### Crystals of space group Fmm2: densities of states near the Fermi level

For 11 crystals of space group Fmm2 we calculated the densities of states near the Fermi level with LDA in GPAW. The values are set out in the following table. Structural relaxation was carried out separately, with r2SCAN, prior to these calculations. The mean atomic mass column comes from the formula alone and involves no calculation.

```
crystal       DOS within 0.2 eV of the Fermi level (states/eV per atom)  mean atomic mass (u)
Al3Cu2Pt                                                          0.355                 67.19
TiTa3Si2                                                          0.629                107.81
Zr3MoSi2                                                          0.660                 70.97
HfTa3Si2                                                          0.581                129.58
Ta3WSi2                                                           0.746                130.48
ZrTa3Si2                                                          0.603                115.04
Al3Cu2Ir                                                          0.332                 66.71
Ta3NbSi2                                                          0.603                115.32
Au2HgSnTe2S2                                                      0.152                129.07
V3MoSi2                                                           1.088                 50.82
Al3Cu2Ag                                                          0.305                 52.65
```

Comparing mean atomic mass with density of states near the Fermi level across the table shows no obvious pattern. A similar mean atomic mass does not guarantee a similar density of states near the Fermi level. HfTa3Si2 (129.58 u) and Au2HgSnTe2S2 (129.07 u) have densities of states near the Fermi level of 0.581 states/eV per atom and 0.152 states/eV per atom respectively. The 7 crystals that contain silicon have a mean density of states near the Fermi level of 0.701 states/eV per atom, against 0.286 states/eV per atom for the remainder. The highest density of states near the Fermi level belongs to V3MoSi2 (1.088 states/eV per atom) and the lowest to Au2HgSnTe2S2 (0.152 states/eV per atom).